**Data on crystals of space group P6/mmm: volume per atom and density**

Calculations with revPBE in VASP gave the volume per atom and density listed here for 10 crystals of space group P6/mmm. The mean atomic mass is not a calculated result but follows from the formula.

| crystal | mean atomic mass (u) | volume per atom (Å³) | density (g/cm³) |
|---|---|---|---|
| Tl | 204 | 33.30 | 10.2 |
| Ir | 192 | 15.13 | 21.1 |
| Rh | 103 | 14.66 | 11.7 |
| Mo | 96 | 16.32 | 9.8 |
| Se | 79 | 21.86 | 6.0 |
| CeRh3B2 | 78 | 13.61 | 9.6 |
| Zn | 65 | 16.14 | 6.7 |
| ZrB2 | 38 | 10.41 | 6.0 |
| Si | 28 | 15.14 | 3.1 |
| B | 11 | 6.76 | 2.7 |

Ir has the highest density, 21.1 g/cm³, while B has the lowest, 2.7 g/cm³. Where the mean atomic mass is higher, the density is mostly higher too. Se and Zn go against this tendency. The mean atomic mass of Se is higher (79 u against 65 u), yet its density is lower: 6.0 g/cm³ against 6.7 g/cm³. Se is less dense than Zn even with heavier atoms. Density equals mean atomic mass over volume per atom, and the atoms of Se occupy more space (21.86 Å³ against 16.14 Å³). That volume difference is the cause.